The table lists maximum atomic spin moments for 11 crystals of space group P3m1 that contain silicon, calculated with PBEsol in Quantum ESPRESSO. The mean atomic mass is derived from the composition alone, not from the calculations.

| crystal | mean atomic mass (u) | max. spin moment of an atom (μB) |
|---|---|---|
| VSi3C4 | 22.91 | 0.280 |
| MnSiN2 | 27.76 | 1.695 |
| VSi2SnC2 | 41.64 | 1.745 |
| Al2Fe6Si3Sn | 49.33 | 1.474 |
| TiCo6Si3Ge3 | 54.12 | 0.111 |
| Fe6Si3Ge2Sn | 56.94 | 1.197 |
| Zr3Mn8Si | 61.77 | 0.683 |
| Co5Ru2Si2Ge2 | 63.48 | 1.402 |
| Co3NiSiPb | 78.46 | 0.975 |
| Fe6Si3SnPb2 | 79.37 | 1.303 |
| MnSiSb2 | 81.64 | 3.474 |

Sorting by maximum atomic spin moment gives no recognizable pattern in mean atomic mass. The maximum atomic spin moment is largest for MnSiSb2 at 3.474 μB and smallest for TiCo6Si3Ge3 at 0.111 μB.